Calculated density of states near the Fermi level, lattice parameter a and density of crystals with the Heusler structure

Below, 16 crystals with the Heusler structure are listed together with their density of states near the Fermi level, lattice parameter a and density. All values were computed in SIESTA with optB88-vdW.

| crystal | DOS within 0.2 eV of the Fermi level (states/eV per atom) | a (Å) | density (g/cm³) |
|---|---|---|---|
| TiMnCo2 | 0.492 | 5.8271 | 7.4 |
| TiAlNi2 | 0.864 | 5.8862 | 6.3 |
| BePt2Si | 0.444 | 5.9641 | 13.4 |
| CoNi2Sn | 1.588 | 5.9786 | 9.2 |
| Ni2CuSn | 0.567 | 6.0128 | 9.2 |
| TiAlCu2 | 0.431 | 6.0158 | 6.2 |
| Al2CuIr | 0.361 | 6.0353 | 9.4 |
| Al2RhIr | 0.370 | 6.0466 | 10.5 |
| BeGaPt2 | 0.450 | 6.0593 | 14.0 |
| BePt2Ge | 0.540 | 6.1007 | 13.8 |
| Ni2PdSn | 0.633 | 6.1287 | 9.9 |
| Al2PtIr | 0.588 | 6.1414 | 12.7 |
| NbAlRu2 | 0.076 | 6.2075 | 8.9 |
| Ni2AuSn | 0.567 | 6.2199 | 12.0 |
| NbAlW2 | 0.922 | 6.3992 | 12.4 |
| TiAlAu2 | 0.565 | 6.4572 | 11.6 |

The highest density of states near the Fermi level in the table belongs to CoNi2Sn (1.588 states/eV per atom), the lowest density of states near the Fermi level to NbAlRu2 (0.076 states/eV per atom). Density of states near the Fermi level and lattice parameter a do not appear to be related in any clear way here.